The following values of the change in volume per atom and maximum atomic spin moment refer to 13 point defects in crystals that contain niobium and were obtained from r2SCAN+D3(BJ) calculations performed with the unnamed plane-wave code.

| crystal | crystal structure | defect | change in volume (%) | max. spin moment of an atom (μB) |
|---|---|---|---|---|
| KNbO3 | Amm2 | Ge-doped, cell of 40 atoms | −2.6 | 0.144 |
| LiNbO3 | R3c | Ge-doped, cell of 40 atoms | −1.7 | 0.246 |
| Mg3Nb6O11 | P-3m1 | Ti-doped, cell of 40 atoms | −0.8 | 0.222 |
| NbAu2 | P6/mmm | V-doped, cell of 27 atoms | −0.2 | 2.230 |
| NbSe2 | P6_3/mmc | V-doped, cell of 24 atoms | −0.2 | 1.597 |
| LaYNb2O8 | C2 | Mo-doped, cell of 24 atoms | −0.2 | 0.451 |
| NbGaO4 | P2/c | Mo-doped, cell of 48 atoms | −0.1 | 0.561 |
| NbS2 | CdI2 type | V-doped, cell of 27 atoms | 0.0 | 1.746 |
| Ca2Nb2O7 | Fd-3m | Na-doped, cell of 44 atoms | 0.0 | 0.416 |
| NaLiNb2O6 | R3 | N-doped, cell of 40 atoms | 0.5 | 0.615 |
| Ba3Nb2O8 | R-3m | Hf-doped, cell of 26 atoms | 1.0 | 0.235 |
| HfNb3O6 | R-3 | As-doped, cell of 40 atoms | 2.1 | 0.208 |
| ScNbO4 | P2/c | Ca-doped, cell of 24 atoms | 3.0 | 0.108 |

The maximum atomic spin moment does not appear to follow the change in volume per atom in any systematic way for the crystals listed here.